**Young's modulus, Debye temperature and density in crystals of space group P-4m2**

Here we look at 13 crystals of space group P-4m2. The table shows their Young's modulus, Debye temperature and density. We calculated these values with PBE, using Quantum ESPRESSO.

| crystal | Young's modulus (GPa) | elastic Debye temperature (K) | density (g/cm³) |
|---|---|---|---|
| K3NaTe2 | 16.10 | 147.4 | 2.554 |
| InAlSb2 | 60.31 | 229.0 | 4.843 |
| Al2BiAs | 67.37 | 251.6 | 5.010 |
| Al2SbAs | 84.76 | 325.9 | 3.895 |
| Ga2AsP | 112.17 | 370.2 | 4.571 |
| Ge3C | 149.13 | 424.2 | 5.453 |
| InBP2 | 137.41 | 448.9 | 4.301 |
| Al2AsP | 109.66 | 449.6 | 2.995 |
| GaInN2 | 185.37 | 464.4 | 6.380 |
| AlBAs2 | 149.78 | 476.0 | 4.199 |
| Si3Ge | 143.09 | 521.8 | 3.080 |
| GaBP2 | 195.82 | 612.0 | 3.713 |
| B2AsN | 390.59 | 914.4 | 4.736 |

There is a tendency in the table. Crystals with a higher Young's modulus generally show a higher Debye temperature. It holds for most crystals, but not necessarily for all. Here is one exception. The Young's modulus of Ge3C is 149.13 GPa, and that of Al2AsP is 109.66 GPa. So Ge3C has the higher Young's modulus. But the Debye temperature of Ge3C is lower: 424.2 K, compared with 449.6 K for Al2AsP. The Debye temperature is highest for B2AsN. Its value is 914.4 K. The Debye temperature is lowest for K3NaTe2. Its value is 147.4 K.